Using revPBE in SIESTA, we calculated the volume per atom and band gap of 7 crystals of space group Imm2 that contain phosphorus, and the results are listed below. Band gaps from revPBE usually come out smaller than measured ones.

| crystal | volume per atom (Å³) | band gap (eV) |
|---|---|---|
| TaNbP2 | 16.1 | 0.0 |
| TaNb3P4 | 16.2 | 0.0 |
| AlGa2AsP2 | 22.5 | 1.4 |
| Al3As2P | 23.2 | 1.6 |
| Ga2InAsP2 | 24.5 | 0.4 |
| Ga2SbAsP2 | 26.2 | 0.0 |
| GaIn2As2P | 27.6 | 0.0 |

The largest volume per atom in the table belongs to GaIn2As2P (27.6 Å³). The smallest volume per atom belongs to TaNbP2 (16.1 Å³). In this table, volume per atom and band gap show no clear relation to each other. The 4 crystals that contain gallium have a mean volume per atom of 25.2 Å³. The rest average 18.5 Å³.